# Fermi velocity, density and volume per atom of crystals that contain indium

The table below lists Fermi velocity, density and volume per atom for 9 crystals that contain indium, all calculated with r2SCAN in the unnamed plane-wave code.

```
crystal     structure  mean Fermi velocity (×10⁵ m/s)  density (g/cm³)  volume per atom (Å³)
InPd3          I4/mmm                           7.236            11.27                 15.99
InCuAu2        P4/mmm                          12.490            13.99                 16.99
InMo        CsCl type                           5.063             9.82                 17.81
In2Rh    antifluorite                           8.926             8.75                 21.04
Sc3In      Cu3Au type                           1.932             4.48                 23.16
AlIn3          P4/mmm                          10.327             6.47                 23.84
InSn        NiAs type                          10.609             6.69                 28.96
In3Sn              Cm                           9.264             6.52                 29.49
InAuSb2         P-4m2                           6.983             7.19                 32.07
```

Mostly, the crystals with a higher density show a smaller volume per atom. Not every crystal follows the trend. For InAuSb2 the density is 7.19 g/cm³, higher than the 4.48 g/cm³ of Sc3In, and still its volume per atom (32.07 Å³) is larger than that of Sc3In (23.16 Å³).

Density is mean atomic mass over volume per atom. For InAuSb2 the mass is 138.8 u, for Sc3In it is 62.4 u, and this gap is large enough that InAuSb2 is the denser crystal despite its larger volume per atom. Of all entries, InAuSb2 shows the largest volume per atom, 32.07 Å³, and InPd3 the smallest, 15.99 Å³.